We ran rigid-ion Morse calculations in LAMMPS for 6 films that contain zirconium. The table shows the resulting surface energy and mean nearest-neighbour distance.

```
crystal,crystal structure,film,surface energy (J/m²),mean nearest-neighbour distance (Å)
ZrO2(110),I4_1/amd,8.5 Å,2.7,2.04
ZrTiO4(001),C2/m,21.7 Å,2.5,1.93
ZrGeO4(101),I4_1/a,13.3 Å,2.2,1.80
BaSrZr2O6(100),I-42m,11.6 Å,2.0,2.18
SrZrO3(100),Pnma,8.7 Å,1.9,2.15
ZrSiO4(100),I-4m2,3.7 Å,1.6,1.76
```

Plot mean nearest-neighbour distance against surface energy for these crystals. The points show no clear pattern. Of all crystals in the table, BaSrZr2O6(100) has the largest mean nearest-neighbour distance (2.18 Å). ZrSiO4(100) has the smallest mean nearest-neighbour distance (1.76 Å).